### Minimum direct gaps of crystals that contain lead

We calculate the minimum direct gaps of 7 crystals that contain lead with r2SCAN in VASP 6.6.1 and collect the values in the table below. All structures were relaxed with PBEsol before these calculations. The formula alone fixes the mean atomic mass, so it is not a calculated result.

```
crystal,mean atomic mass (u),minimum direct gap (eV)
CaHf2PbO6 (P4mm),70,4.109
BaZrHfPbO6 (I-4),71,3.990
Pb2TeSeO6 (Pm),72,3.022
CsPbI3 (P4/mbm),144,1.710
Pb3SeS2 (P31m),127,1.519
ZrCu2PbSe4 (Pm),93,0.456
CdSnPb3S5 (I4mm),101,0.427
```

CdSnPb3S5 shows the smallest minimum direct gap, 0.427 eV, and CaHf2PbO6 the largest, 4.109 eV. In most pairs of crystals, the one with the larger minimum direct gap has the lower mean atomic mass. CsPbI3 and ZrCu2PbSe4 go against this tendency: CsPbI3 has the larger minimum direct gap (1.710 eV against 0.456 eV), yet its mean atomic mass is higher (144 u against 93 u). The mean minimum direct gap is 3.707 eV for the 3 crystals that contain oxygen and 1.028 eV for all others.